Computed bulk modulus, mean nearest-neighbour distance and minimum optical phonon frequency of crystals of space group Amm2

The bulk modulus, mean nearest-neighbour distance and minimum optical phonon frequency shown here for 17 crystals of space group Amm2 come from PET-OMAD-S calculations run in UPET.

```
crystal,bulk modulus (GPa),mean nearest-neighbour distance (Å),min. optical phonon at Γ (cm⁻¹)
TaNbB2,247,2.1368,184.34
Nb5MoN6,302,2.1757,158.98
HfVSi4,146,2.5022,140.85
TaW2CN2,350,2.1781,126.16
NbW2CN2,342,2.1732,124.86
VW2CN2,346,2.1338,123.77
Mo6BC3,317,2.2498,111.08
Ca2GaGe,44,2.8399,109.44
HfTi3N2,194,2.0896,95.71
Ti2VPd3Ge3,162,2.5232,90.93
WMoO5,228,1.8960,87.84
Ti10SiGe5,130,2.5570,84.85
Ta2Nb3C5,262,2.2511,83.65
Ca2AgSn,37,3.0611,77.37
WGeO5,191,1.8620,70.08
ScHfGa2Mo2,137,2.7027,69.79
Cd7HgTe2Se6,48,2.6574,23.07
```

Bulk modulus ranges from 37 GPa for Ca2AgSn to 350 GPa for TaW2CN2. The table shows a tendency for a higher bulk modulus to go along with a smaller mean nearest-neighbour distance. Not every pair follows this. For TaW2CN2, the bulk modulus is higher than for WGeO5 (350 GPa against 191 GPa), but the mean nearest-neighbour distance is larger (2.1781 Å against 1.8620 Å). Of the crystals in the table, 5 contain carbon. Their mean bulk modulus is 323 GPa, while the remaining ones average 156 GPa. Bulk modulus follows no single direction along VW2CN2 346 GPa, NbW2CN2 342 GPa, TaW2CN2 350 GPa, where one element moves down its group.